### Calculated work function and density of states near the Fermi level, films with (110) faces

I computed work function and density of states near the Fermi level for 10 films with (110) faces with LDA, using CP2K. The results are in the table. The geometries come from an earlier PBEsol relaxation.

| crystal | crystal structure | film | work function (eV) | DOS within 0.2 eV of the Fermi level (states/eV per atom) |
|---|---|---|---|---|
| Ti2HgSn(110) | Pmmm | 7.3 Å | 4.48 | 1.3 |
| Mn2ZnAl(110) | P4/mmm | 3.8 Å | 4.38 | 1.0 |
| TiVN2(110) | P4/mmm | 4.1 Å | 3.58 | 0.9 |
| Ti8V4C3O3(110) | – | 7 Å, V at the surface | 3.65 | 0.8 |
| MnNi2Sb(110) | Heusler | 4.2 Å | 4.38 | 0.7 |
| ScVSi4(110) | – | 8 Å, Sc at the surface | 4.10 | 0.7 |
| CoSi2(110) | fluorite | 7.5 Å | 5.16 | 0.6 |
| MnNi2Sn(110) | Heusler | 6.3 Å | 4.62 | 0.6 |
| GaIn(110) | CsCl type | 10.0 Å | 4.09 | 0.5 |
| ZrTiN2(110) | P4/mmm | 8.8 Å | 2.79 | 0.4 |

The work function is largest for CoSi2(110), with 5.16 eV, and smallest for ZrTiN2(110), with 2.79 eV. There is no obvious link between the work function and the density of states near the Fermi level in these data. The 4 crystals that contain titanium have a mean work function of 3.62 eV. The others average 4.46 eV.